For 8 crystals of space group R3c, we calculated the band gap and density with PBEsol, running VASP 6.6.1. Here is what came out.

```
crystal  band gap (eV)  density (g/cm³)
CuSnO3           0.000             6.87
LiNbO3           3.470             4.67
AlInO3           2.404             6.17
AlInSe3          0.193             5.55
HfNiO3           1.173             8.70
AlInS3           1.594             4.11
LaBiO3           3.194             7.90
ZnGeSe3          0.000             5.85
```

Knowing the band gap of a crystal in this table tells us little about its density. Averaged over the 5 crystals that contain oxygen, the band gap is 2.048 eV. The other crystals average 0.596 eV.